## Calculated minimum direct gap and surface energy of films that contain tin

The table below lists the calculated minimum direct gap and surface energy of 9 films that contain tin, obtained with PBEsol in VASP 6.6.1.

<table>
<tr><th>crystal</th><th>crystal structure</th><th>film</th><th>minimum direct gap (eV)</th><th>surface energy (J/m²)</th></tr>
<tr><td>Mg2SnO4(010)</td><td>Pbam</td><td>9.8 Å</td><td>3.144</td><td>1.1</td></tr>
<tr><td>Li2SnN2(10-11)</td><td>P-3m1</td><td>5.0 Å</td><td>1.138</td><td>1.0</td></tr>
<tr><td>PtSnTe4(110)</td><td>Imma</td><td>5.7 Å</td><td>0.522</td><td>0.3</td></tr>
<tr><td>BaAg2SnSe4(010)</td><td>I222</td><td>11.1 Å</td><td>0.941</td><td>0.2</td></tr>
<tr><td>SnF2(001)</td><td>P4_12_12</td><td>8.2 Å</td><td>4.185</td><td>0.1</td></tr>
<tr><td>TiSnO4(100)</td><td>Pmn2_1</td><td>6.2 Å</td><td>1.665</td><td>1.4</td></tr>
<tr><td>BaSn2PbS4(010)</td><td>C2/m</td><td>6.3 Å</td><td>0.652</td><td>0.5</td></tr>
<tr><td>Sr2TiSnO6(100)</td><td>I4/m</td><td>5.6 Å</td><td>3.139</td><td>1.0</td></tr>
<tr><td>Zn2GeSn2O8(100)</td><td>C2/m</td><td>15.6 Å</td><td>1.794</td><td>0.3</td></tr>
</table>

If the crystals are sorted by surface energy, the minimum direct gap column does not follow in any clear way.